## Crystals of space group Pnma that contain fluorine: mean nearest-neighbour distance and band gap

PBEsol calculations in VASP 6.6.1 give the mean nearest-neighbour distance and band gap of the 11 crystals of space group Pnma that contain fluorine listed here.

| crystal | mean nearest-neighbour distance (Å) | band gap (eV) |
|---|---|---|
| ZnAgF3 | 2.1064 | 1.3 |
| InF3 | 2.1093 | 3.0 |
| NaZnF3 | 2.0830 | 3.7 |
| PbF2 | 2.4323 | 4.2 |
| Cs2PO3F | 1.9782 | 4.6 |
| CsKPO3F | 1.9268 | 4.7 |
| SbF3 | 2.0112 | 4.8 |
| BiF3 | 2.3756 | 5.0 |
| NaMgF3 | 2.0443 | 6.9 |
| SrF2 | 2.4515 | 7.1 |
| CaF2 | 2.3034 | 7.7 |

Of all entries, SrF2 has the largest mean nearest-neighbour distance (2.4515 Å) and CsKPO3F the smallest (1.9268 Å). The mean nearest-neighbour distance does not follow the band gap in any clear way here.

With PBEsol, calculated band gaps tend to fall short of measured ones.